Substitution energy and density of states near the Fermi level for niobium-doped crystals

This table holds calculated substitution energy and density of states near the Fermi level of 20 niobium-doped crystals. Method: PBEsol, program: VASP 6.6.1.

```
crystal	crystal structure	defect	substitution energy (eV)	DOS within 0.4 eV of the Fermi level (states/eV per atom)
TaN	WC type	Nb-doped, −2.4% biaxial strain in the (0001) plane, cell of 36 atoms	0.0	0.1
SrScB4C4	P4/m	Nb-doped, cell of 40 atoms	2.1	0.1
ScTaB4	Pmmm	Nb-doped, cell of 24 atoms	0.8	0.2
TaWSi4	Cmmm	Nb-doped, cell of 36 atoms	-0.2	0.3
Zr2CN	R-3m	Nb-doped, cell of 28 atoms	1.1	0.3
TaSn3Se8	–	Nb-doped, sheet, cell of 24 atoms	-1.5	0.3
TaMoN2	P3m1	Nb-doped, cell of 32 atoms	-1.4	0.3
Ti3Ta3Al2C4	P-3m1	Nb-doped, cell of 48 atoms	0.1	0.3
Ti3GeC2	P6_3/mmc	Nb-doped, cell of 48 atoms	0.3	0.3
ZrTiN2	P-6m2	Nb-doped, cell of 36 atoms	1.0	0.3
HfTiSi2	R-3m	Nb-doped, cell of 32 atoms	0.4	0.3
Zr5TiN6	Pmmm	Nb-doped, cell of 24 atoms	1.4	0.4
ZrHfTi2N4	Pmmm	Nb-doped, cell of 32 atoms	1.1	0.4
Hf4N3	R3m	Nb-doped, cell of 28 atoms	0.7	0.4
ZrAl3	Cu3Au type	Nb-doped, cell of 32 atoms	1.0	0.5
Hf2AgSb3	P-4m2	Nb-doped, cell of 24 atoms	0.7	0.5
AgMo	P2_1/m	Nb-doped, cell of 32 atoms	-0.4	0.6
WMo2	C2/m	Nb-doped, cell of 36 atoms	-0.3	0.6
ZrMo2	I4_1/amd	Nb-doped, −0.8% biaxial strain in the (001) plane, cell of 24 atoms	0.6	0.6
VIr	P4/mmm	Nb-doped, cell of 32 atoms	0.0	1.0
```

Of all crystals here, Nb-doped SrScB4C4 has the highest substitution energy and Nb-doped TaSn3Se8 the lowest. The substitution energy does not follow the density of states near the Fermi level in any clear way here. The 6 crystals that contain tantalum have a mean substitution energy of −0.4 eV, the others one of 0.7 eV.